The table covers 10 crystals of two elements. Its columns give the density of states near the Fermi level and formation energy. Every value comes from a calculation with rev-vdW-DF2 in VASP.

```
crystal           DOS within 0.2 eV of the Fermi level (states/eV per atom)  formation energy (eV/atom)
AuHg2 (P4/mmm)                                                        0.269                      0.1065
GaTe (rock salt)                                                      0.412                     −0.2312
GeC (rock salt)                                                       0.439                      1.1872
SnC (WC type)                                                         0.476                      1.5457
Ge6O (P-31m)                                                          0.502                      0.1255
Sn6O (P-31m)                                                          0.547                     −0.1898
MoN (WC type)                                                         0.553                     −0.5212
AuO2 (Fmmm)                                                           0.802                      0.1928
PaN (wurtzite)                                                        1.286                     −1.2684
RhW (CsCl type)                                                       1.690                      0.3838
```

Knowing the density of states near the Fermi level of a crystal in this table says little about its formation energy. The density of states near the Fermi level ranges from 0.269 states/eV per atom for AuHg2 to 1.690 states/eV per atom for RhW.